# Calculated ionisation energy, electron affinity, minimum direct gap and surface energy for films that contain oxygen

For 8 films that contain oxygen I have put together the ionisation energy, electron affinity, minimum direct gap and surface energy below. None of these numbers are measured. They come from PBEsol calculations run in the unnamed plane-wave code.

| crystal | crystal structure | film | ionisation energy (eV) | electron affinity (eV) | minimum direct gap (eV) | surface energy (J/m²) |
|---|---|---|---|---|---|---|
| La2ScInO6(010) | P2_1/c | 5.7 Å | 4.99 | 2.010 | 2.980 | 1.1 |
| Mg2ZnCdO4(11-20) | P3m1 | 8.3 Å | 5.62 | 4.133 | 1.484 | 1.1 |
| SrSnO3(001) | Pnma | 8.6 Å | 5.97 | 4.640 | 1.332 | 1.3 |
| ThZrTiO6(010) | Cm | 5.8 Å | 6.05 | 2.832 | 3.233 | 1.0 |
| Li3AlGa2O6(010) | Cm | 9.2 Å | 6.08 | 4.103 | 1.982 | 0.8 |
| SnO2(101) | rutile | 13.3 Å | 7.29 | 6.533 | 0.758 | 1.6 |
| GaHO2(010) | Pnma | 5.9 Å | 7.42 | 4.452 | 2.971 | 1.1 |
| RbReO4(001) | I4_1/a | 13.0 Å | 7.54 | 3.250 | 4.290 | 0.1 |

On the whole, the electron affinity goes down as the minimum direct gap goes up: where the minimum direct gap is larger, the electron affinity is mostly smaller. The tendency does not hold for RbReO4(001) and La2ScInO6(010). Although RbReO4(001) has a larger minimum direct gap (4.290 eV against 2.980 eV), its electron affinity (3.250 eV) is larger than that of La2ScInO6(010) (2.010 eV). La2ScInO6(010) and GaHO2(010) have nearly the same minimum direct gap (2.980 eV and 2.971 eV), but their electron affinity differs clearly: 2.010 eV against 4.452 eV. Of the crystals in the table, SnO2(101) has the largest electron affinity (6.533 eV) and La2ScInO6(010) the smallest electron affinity (2.010 eV).